This table holds calculated mean nearest-neighbour distance and band gap for 8 crystals of space group C2 that contain arsenic. The method is PBE, the program SIESTA 5.4.2.

```
crystal         mean nearest-neighbour distance (Å)  band gap (eV)
TaAlAs                                        2.654          0.000
In3As2P                                       2.634          0.000
Ga4In4Sb3As3P2                                2.582          0.000
TaGaAs                                        2.648          0.000
Al2GaIn2As5                                   2.534          0.504
Al3InAs2P2                                    2.442          1.649
Sb2AsPO10                                     1.752          1.767
Ta2AsPO10                                     1.726          3.442
```

As a rule, where the mean nearest-neighbour distance is larger, the band gap is smaller. Averaged over the 3 crystals that contain gallium, the band gap is 0.168 eV, against 1.372 eV for the others.

The calculations do not settle whether these crystals can be made, and some of them have never existed outside paper.